Distance to the site's neighbours and substitution energy of bismuth-doped crystals

The table below lists the distance to the site's neighbours and substitution energy of 16 bismuth-doped crystals, calculated with MACE-MPA-0 in MACE 0.3.16.

```
crystal     crystal structure                                                              defect  mean distance to neighbours (Å)  substitution energy (eV)
SnPbTeS                   R3m                                          Bi-doped, cell of 28 atoms                            3.247                       1.2
SiGe6C                   P3m1                                          Bi-doped, cell of 32 atoms                            2.626                       1.0
SiGe4                   I-4m2                                          Bi-doped, cell of 30 atoms                            2.689                       0.8
SiGe3                   P-4m2                                          Bi-doped, cell of 32 atoms                            2.692                       1.0
Ba2ZrSnO6              P4/mmm                                          Bi-doped, cell of 40 atoms                            2.171                       7.5
BaLi4Se2I2             P4/mmm                                          Bi-doped, cell of 36 atoms                            2.722                       3.1
Sn4Se3S5                  R3m                                          Bi-doped, cell of 24 atoms                            2.905                       0.6
MgZnCd2Te4               Amm2                                          Bi-doped, cell of 32 atoms                            2.819                       1.5
ZnS                       R3m                                          Bi-doped, cell of 40 atoms                            2.589                       3.2
PbIF                        –                                   Bi-doped, sheet, cell of 24 atoms                            3.098                       1.5
Sn4Se7S                     –                                   Bi-doped, sheet, cell of 36 atoms                            3.011                       1.3
TiGeO3                      –                                   Bi-doped, sheet, cell of 30 atoms                            2.097                       1.1
GeSnO4                P-42_1m                                          Bi-doped, cell of 24 atoms                            2.181                       2.6
Cd2SeS                    R3m  Bi-doped, −3% biaxial strain in the (0001) plane, cell of 28 atoms                            2.814                       1.3
W4MoN5                  P-6m2                                          Bi-doped, cell of 40 atoms                            2.797                       3.5
Si3Ge2                   R-3m                                          Bi-doped, cell of 30 atoms                            2.676                       1.2
```

The substitution energy does not follow the distance to the site's neighbours in any clear way here. Bi-doped Ba2ZrSnO6 and Bi-doped GeSnO4 have nearly the same distance to the site's neighbours, 2.171 Å and 2.181 Å, but clearly different substitution energies, 7.5 eV and 2.6 eV. The energies listed are for neutral defects, where atoms are exchanged with the pure elements.